### Elastic constant C11, density and elastic constant C44 for a set of crystals that contain bismuth

The table lists the elastic constant C11, density and elastic constant C44 of 10 crystals that contain bismuth. All values were calculated with SevenNet-l3i5 in SevenNet.

```
crystal	structure	C11 (GPa)	density (g/cm³)	C44 (GPa)
ZnAlCu12Bi2	P-6m2	97	9.2	30.60
Li2NbBiS6	R3	44	4.0	1.76
FeRuBi2O6	R3	193	8.7	42.77
GaCu2Bi	P-6m2	85	8.9	22.65
Zn3Bi2	Pn-3m	33	7.1	0.90
Ag3Bi2SbS6	P-3m1	94	6.6	11.38
TiAlBi2O6	P4/mmm	278	8.4	60.58
LuScBi2O6	P3m1	168	8.8	56.46
Fe2RuBiO6	R3	208	7.0	39.30
BiAsS4	I4_1/a	66	4.9	5.92
```

Of all entries, TiAlBi2O6 had the highest elastic constant C44, at 60.58 GPa, and Zn3Bi2 the lowest, at 0.90 GPa. A higher elastic constant C44 tended to go with a higher elastic constant C11 in this table.

LuScBi2O6 and Fe2RuBiO6 did not fit this. The elastic constant C44 of LuScBi2O6 was higher (56.46 GPa against 39.30 GPa), but its elastic constant C11, 168 GPa, was lower than the 208 GPa of Fe2RuBiO6. The mean elastic constant C44 was 49.78 GPa for the 4 crystals that contain oxygen and 12.20 GPa for the rest.